**Point defects in crystals that contain oxygen: density of states near the Fermi level and distance to the site's neighbours**

This memo reports density of states near the Fermi level and distance to the site's neighbours for 8 point defects in crystals that contain oxygen. All values come from r2SCAN calculations in the unnamed plane-wave code.

| crystal | crystal structure | defect | DOS within 0.4 eV of the Fermi level (states/eV per atom) | mean distance to neighbours (Å) |
|---|---|---|---|---|
| CaCu2O3 | Pmmn | 8.33% H | 0.272 | 1.6164 |
| BaRuO3 | P6_3/mmc | N-doped, cell of 30 atoms | 0.610 | 1.8864 |
| SrCu2O3 | Cmmm | N-doped, cell of 36 atoms | 0.323 | 1.8871 |
| IrO2 | rutile | 12.5% C | 0.428 | 1.9257 |
| ReO3 | P6_322 | 16.7% Nb, +1.5% biaxial strain in the (0001) plane | 0.248 | 1.9805 |
| Sr2TiNbO6 | P4/mmm | Sn-doped, cell of 40 atoms | 0.230 | 2.0304 |
| NaFeO2 | R-3m | As-doped, cell of 28 atoms | 0.190 | 2.3256 |
| HfWO5 | Pm | Cl-doped, cell of 28 atoms | 0.064 | 2.5413 |

In general, where the distance to the site's neighbours is larger, the density of states near the Fermi level is lower. IrO2 with 12.5% C and CaCu2O3 with 8.33% H go the other way. IrO2 with 12.5% C has the larger distance to the site's neighbours, 1.9257 Å against 1.6164 Å, and still its density of states near the Fermi level is higher, 0.428 states/eV per atom against 0.272 states/eV per atom. The distance to the site's neighbours hardly separates N-doped BaRuO3 (1.8864 Å) from N-doped SrCu2O3 (1.8871 Å), while the density of states near the Fermi level does: 0.610 states/eV per atom against 0.323 states/eV per atom.